# Outward shift of the neighbours, defect formation energy and maximum gap near the Fermi level across point defects in crystals that contain indium

Take 8 point defects in crystals that contain indium. Their outward shift of the neighbours, defect formation energy and maximum gap near the Fermi level, as listed below, were obtained from PBEsol calculations in VASP.

```
crystal,crystal structure,defect,mean outward shift of neighbours (Å),defect formation energy (eV),max. gap near the Fermi level (eV)
Ga2In2AsP3,R3m,"P-on-As antisite, cell of 32 atoms",-0.06,-0.2,0.29
InBiSe3,–,"Se vacancy (next to 2 Bi and 1 In), sheet, cell of 19 atoms",0.01,1.5,0.33
GaIn2As3,I-4m2,"As-on-Ga antisite, cell of 30 atoms",0.12,1.7,0.44
AlGaIn2N4,P3m1,"In-on-Ga antisite, cell of 32 atoms",0.14,1.1,0.59
AlIn5N6,R3,"N vacancy (site 4 of 4), cell of 23 atoms",-0.11,1.5,0.84
ScInN2,Pmm2,"In-on-Sc antisite (site 3 of 3), cell of 24 atoms",0.04,4.2,1.39
ScInO3,R3m,"O vacancy (site 1 of 3), cell of 34 atoms",0.00,6.3,1.58
Al6GaInN8,Pm,"N vacancy (site 1 of 8), cell of 31 atoms",-0.06,4.5,1.76
```

Sorting by maximum gap near the Fermi level does not sort the outward shift of the neighbours. The two look unrelated in this set of crystals.

These are neutral defects. Their energies count atoms as exchanged with the pure elements.